For 7 crystals that contain sulfur, the net spin moment per atom and density of states near the Fermi level were calculated with PBEsol, using Quantum ESPRESSO 7.5, and are given below. All crystals were taken in structures that had already been relaxed with PBE+D3(BJ). The column of mean atomic mass was derived from the formulas alone.

```
crystal    structure  mean atomic mass (u)  net moment per atom (μB)  DOS within 0.2 eV of the Fermi level (states/eV per atom)
TiWTeS3         P3m1                  75.9                     0.000                                                       0.34
TaReSe2S2       P3m1                  98.2                     0.002                                                       0.78
ReWTeS3         P3m1                  99.0                     0.025                                                       0.49
VWTeS3          P3m1                  76.4                     0.093                                                       0.46
VMoS4          P-6m2                  45.9                     0.120                                                       0.33
TaVSe2S2        P3m1                  75.7                     0.131                                                       0.64
VS2         P6_3/mmc                  38.4                     0.169                                                       0.73
```

In most cases, a higher mean atomic mass went with a smaller net spin moment per atom. One counterexample was ReWTeS3, whose mean atomic mass of 99.0 u was higher than that of TiWTeS3, at 75.9 u. Its net spin moment per atom, 0.025 μB, was nevertheless larger than the 0.000 μB found for TiWTeS3. A mean net spin moment per atom of 0.128 μB was found for the 4 crystals that contain vanadium, compared with 0.009 μB for the remaining ones. For TiWTeS3 the mean atomic mass was 75.9 u and the net spin moment per atom 0.000 μB. For VWTeS3 the mean atomic mass was almost the same, 76.4 u, while the net spin moment per atom was clearly different, 0.093 μB.